### Films with (100) faces that contain sulfur: calculated minimum direct gap and electron affinity

Listed below are 17 films with (100) faces that contain sulfur, each with its minimum direct gap and electron affinity as calculated with PBE in VASP.

| crystal | crystal structure | film | minimum direct gap (eV) | electron affinity (eV) |
|---|---|---|---|---|
| Nb2S5(100) | C2 | 19.5 Å | 0.8 | 5.6 |
| MgBe2Pb2S5(100) | C2/m | 6.4 Å | 1.5 | 4.6 |
| Zn4CdSe4S(100) | Imm2 | 8.2 Å | 1.8 | 4.0 |
| SnPb4S5(100) | I4/mmm | 8.5 Å | 1.2 | 3.3 |
| CdSO4(100) | Pmn2_1 | 6.6 Å | 3.1 | 4.8 |
| Zn4CdTe4S(100) | Imm2 | 4.3 Å | 2.3 | 3.2 |
| Si3SO5(100) | – | 13 Å, S at the surface | 1.3 | 3.7 |
| AlGaS3(100) | C2/m | 7.6 Å | 1.4 | 4.7 |
| Pb5Se2S3(100) | Imm2 | 6.4 Å | 0.8 | 3.9 |
| Zr2Ti2SO7(100) | – | 8 Å, S at the surface | 2.7 | 4.6 |
| Zn2CdS3(100) | I-4m2 | 5.9 Å | 2.0 | 3.9 |
| Cd5Te2S3(100) | I-4m2 | 8.8 Å | 1.1 | 4.2 |
| Sn2SeS(100) | Pmn2_1 | 8.2 Å | 1.0 | 4.1 |
| NaBiSeS(100) | Pmn2_1 | 6.3 Å | 1.4 | 3.3 |
| Si2SO3(100) | – | 8 Å, S at the surface | 1.4 | 3.7 |
| Sn3S2O4(100) | – | 7 Å, S at the surface | 0.3 | 5.8 |
| LaAgSO(100) | P4/nmm | 4.1 Å | 1.4 | 3.3 |

Across these crystals, the minimum direct gap does not follow the electron affinity in any evident way. At the top of the range in minimum direct gap stands CdSO4(100) with 3.1 eV, while Sn3S2O4(100), with 0.3 eV, sits at the bottom. Splitting the table, the 3 crystals that contain tin average 0.8 eV in minimum direct gap, and the rest 1.6 eV.